### Band gap, lattice parameter a and density in a set of crystals with the half-Heusler structure

For this report, the band gap, lattice parameter a and density of 13 crystals with the half-Heusler structure were calculated with PBE using ABINIT, and the results are collected in the following table. The column for mean atomic mass follows from the formula alone and is therefore not a calculated result.

| crystal | band gap (eV) | a (Å) | density (g/cm³) | mean atomic mass (u) |
|---|---|---|---|---|
| NiIrSi | 0.0 | 5.551 | 10.83 | 93.00 |
| RuWSi | 0.0 | 5.824 | 10.52 | 104.33 |
| MnPtAs | 0.0 | 6.017 | 9.91 | 108.31 |
| ScPtSb | 0.6 | 6.389 | 9.22 | 120.60 |
| HfAgSn | 0.0 | 6.705 | 8.92 | 135.02 |
| NbFeSb | 0.5 | 5.957 | 8.50 | 90.17 |
| ZrCoAs | 1.2 | 5.840 | 7.51 | 75.03 |
| ScPdSb | 0.3 | 6.380 | 6.99 | 91.05 |
| YNiSb | 0.3 | 6.365 | 6.94 | 89.79 |
| MgAgN | 0.0 | 5.524 | 5.76 | 48.73 |
| CdHF | 2.2 | 5.374 | 5.67 | 44.14 |
| NaCuO | 0.0 | 5.348 | 4.45 | 34.18 |
| NaInO | 0.0 | 6.128 | 4.44 | 51.27 |

Crystals with a higher mean atomic mass tend to have a higher density as well, although this is a general tendency and not a strict rule. Not all crystals fit this pattern, as the case of HfAgSn and NiIrSi shows: the mean atomic mass of HfAgSn is higher (135.02 u against 93.00 u), while its density is lower (8.92 g/cm³ against 10.83 g/cm³). It may seem surprising that HfAgSn is less dense than NiIrSi even though its atoms are heavier. The explanation is that each atom of HfAgSn occupies 25.123 Å³, against 14.256 Å³ for NiIrSi, and since density is mean atomic mass over volume per atom, the extra space more than makes up for the heavier atoms. The two ends of the range of density are NiIrSi, with the highest density of 10.83 g/cm³, and NaInO, with the lowest density of 4.44 g/cm³.